Calculated electron affinity, ionisation energy and band gap: films that contain oxygen

The table below collects the electron affinity, ionisation energy and band gap for 9 films that contain oxygen, computed with PBE0@PBE in GPAW 26.7.0. These calculations start from structures relaxed earlier with another method, namely r2SCAN.

| crystal | crystal structure | film | electron affinity (eV) | ionisation energy (eV) | band gap (eV) |
|---|---|---|---|---|---|
| Al2Si2O7(001) | C2/c | 4.4 Å | 1.6 | 7.92 | 6.274 |
| HfO2(100) | rutile | 12.0 Å | 2.6 | 9.32 | 6.739 |
| TaNO(001) | P2_1/c | 7.7 Å | 4.1 | 7.95 | 3.891 |
| ZnO(110) | zinc blende | 8.0 Å | 4.2 | 7.81 | 3.632 |
| SiGeO4(001) | P-42_1m | 16.8 Å | 4.4 | 8.08 | 3.703 |
| AgReO4(001) | I4_1/a | 8.7 Å | 4.4 | 8.92 | 4.496 |
| HfSnO4(110) | I4_1md | 4.8 Å | 4.6 | 9.40 | 4.831 |
| NaIO4(001) | I4_1/a | 8.8 Å | 4.8 | 9.97 | 5.202 |
| GeO2(0001) | P3_221 | 5.7 Å | 5.1 | 9.86 | 4.735 |

If we look down the electron affinity column, GeO2(0001) has the largest electron affinity, 5.1 eV, while Al2Si2O7(001) has the smallest electron affinity, 1.6 eV. On the whole, electron affinity and ionisation energy go up together, in the sense that crystals whose electron affinity is larger mostly have a higher ionisation energy. One exception is ZnO(110) against HfO2(100): ZnO(110) has the larger electron affinity (4.2 eV against 2.6 eV), yet its ionisation energy is lower, 7.81 eV against 9.32 eV.